Listed below are 11 crystals of two elements together with their mean nearest-neighbour distance, density of states near the Fermi level and density, as calculated in GPAW 26.7.0 at the r2SCAN level. We include the mean atomic mass for comparison, but it is derived from the formula rather than from the calculations.

| crystal | mean nearest-neighbour distance (Å) | mean atomic mass (u) | DOS within 0.2 eV of the Fermi level (states/eV per atom) | density (g/cm³) |
|---|---|---|---|---|
| MnB2 (R-3m) | 1.85 | 25.5 | 0.52 | 5.63 |
| RuB2 (P6_3/mmc) | 1.96 | 40.9 | 0.32 | 7.65 |
| WB2 (P6/mmm) | 1.96 | 68.5 | 0.44 | 12.98 |
| VP (P6_3/mmc) | 2.37 | 41.0 | 0.95 | 4.92 |
| Si7Ge (R-3m) | 2.47 | 33.7 | 0.42 | 2.57 |
| AlNi (R-3m) | 2.49 | 42.8 | 0.39 | 5.82 |
| PdTe (zinc blende) | 2.59 | 117.0 | 0.79 | 7.26 |
| Cu3Sb (Fm-3m) | 2.68 | 78.1 | 0.28 | 8.79 |
| Cd3P2 (P-3m1) | 2.68 | 79.8 | 0.11 | 6.20 |
| PtPb (NiAs type) | 2.81 | 201.1 | 0.46 | 14.97 |
| InS (rock salt) | 2.81 | 73.4 | 0.47 | 5.47 |

As a general trend, a crystal with a larger mean nearest-neighbour distance tends to have a higher mean atomic mass too. Compare InS with PdTe. The mean nearest-neighbour distance is 2.81 Å for InS and 2.59 Å for PdTe, so InS has the larger mean nearest-neighbour distance, but its mean atomic mass is lower: 73.4 u against 117.0 u.